Table of lattice parameter a and density, crystals of space group P3m1 that contain tellurium

The table lists 8 crystals of space group P3m1 that contain tellurium with their lattice parameter a and density, calculated with HSE06 in VASP 6.6.1. Unlike the other columns, the mean atomic mass is fixed by the formula.

| crystal | a (Å) | mean atomic mass (u) | density (g/cm³) |
|---|---|---|---|
| MgZn2Te3 | 4.408 | 90 | 4.9 |
| MgZn2BeTe4 | 4.286 | 84 | 4.9 |
| MgCd2Te3 | 4.619 | 105 | 5.0 |
| MgBeCd2Te4 | 4.439 | 96 | 5.0 |
| AlAgTe2 | 4.057 | 98 | 6.0 |
| MgBeHg2Te4 | 4.450 | 118 | 6.2 |
| MgHg2Te3 | 4.628 | 135 | 6.4 |
| HgCdTe2 | 4.639 | 142 | 6.7 |

The largest lattice parameter a in the table is found for HgCdTe2 (4.639 Å), the smallest for AlAgTe2 (4.057 Å). A higher mean atomic mass tends to go with a larger lattice parameter a, though not in every case. An exception is AlAgTe2: its mean atomic mass is higher than that of MgZn2Te3 (98 u against 90 u), yet its lattice parameter a is smaller (4.057 Å against 4.408 Å). A steady rise in the lattice parameter a is found down the group in MgZn2Te3 4.408 Å, MgCd2Te3 4.619 Å, MgHg2Te3 4.628 Å.

Calculations like these leave open whether all of the crystals can be made, and some of them exist only on paper.